Calculated electron affinity, surface energy and minimum direct gap for 11 films with (110) faces that contain oxygen are tabulated here. Method: PBEsol, program: Quantum ESPRESSO.

```
crystal        crystal structure    film  electron affinity (eV)  surface energy (J/m²)  minimum direct gap (eV)
BeO(110)                P4_2/mnm  14.7 Å                    1.72                   1.59                    5.477
HfSiO4(110)             I4_1/amd   4.7 Å                    3.81                   1.38                    4.064
Li2GeO3(110)              Cmc2_1  14.3 Å                    2.60                   0.92                    3.460
KTi2AlO6(110)               Amm2   4.3 Å                    3.04                   0.60                    3.296
AlGaO3(110)                 C2/m   5.8 Å                    4.07                   1.24                    3.166
TiO2(110)                   C2/m   7.1 Å                    4.53                   0.65                    2.946
YVO4(110)               I4_1/amd  10.1 Å                    4.81                   0.81                    2.745
MgZnO2(110)               P4/mmm  10.6 Å                    3.26                   0.86                    2.707
Cd2As2O7(110)               C2/m  16.4 Å                    5.43                   0.46                    2.081
CdO(110)             zinc blende   5.4 Å                    4.82                   0.84                    0.760
TaRhO4(110)               I4_1md   7.1 Å                    6.26                   1.48                    0.331
```

As a rule, though not without exceptions, a crystal with a larger minimum direct gap has a smaller electron affinity. HfSiO4(110) and KTi2AlO6(110) run against this: HfSiO4(110) has the larger minimum direct gap (4.064 eV against 3.296 eV), yet its electron affinity is larger, 3.81 eV against 3.04 eV.